# Calculated band gaps for crystals that contain germanium

For 15 crystals that contain germanium, the table gives the band gaps as calculated with LDA using PySCF 2.15.1. The geometries used here had been relaxed with PBE. The mean atomic mass is not a calculated result but follows from the formula. Measured band gaps are usually larger than those calculated with LDA.

```
crystal              band gap (eV)  mean atomic mass (u)
GeSn4Te4Se (R3m)              0.36                   114
Ge2SnTe3 (Cm)                 0.48                   108
WSiGe (I4mm)                  0.00                    95
Ge3Sn (C2/m)                  0.00                    84
GeSe2 (Fdd2)                  1.21                    77
Ru2SiGe (P2_1)                0.15                    76
Mn2CoCuGeSn (P-6m2)           0.00                    71
HfGeO4 (P-4m2)                0.84                    53
GeSnO4 (Cmmm)                 0.36                    43
Ge3N4 (P6_3/m)                1.95                    39
GeO2 (Fd-3m)                  2.46                    35
GeO2 (rutile)                 1.01                    35
SiGeN2O (P2_1)                3.57                    29
TiSi2GeN4O2 (P1)              2.53                    26
Li4GeO4 (Cmcm)                4.02                    18
```

In most cases, a crystal with a higher mean atomic mass has a smaller band gap. Compared with Mn2CoCuGeSn, Ge2SnTe3 has the higher mean atomic mass (108 u against 71 u) and still the larger band gap (0.48 eV against 0.00 eV).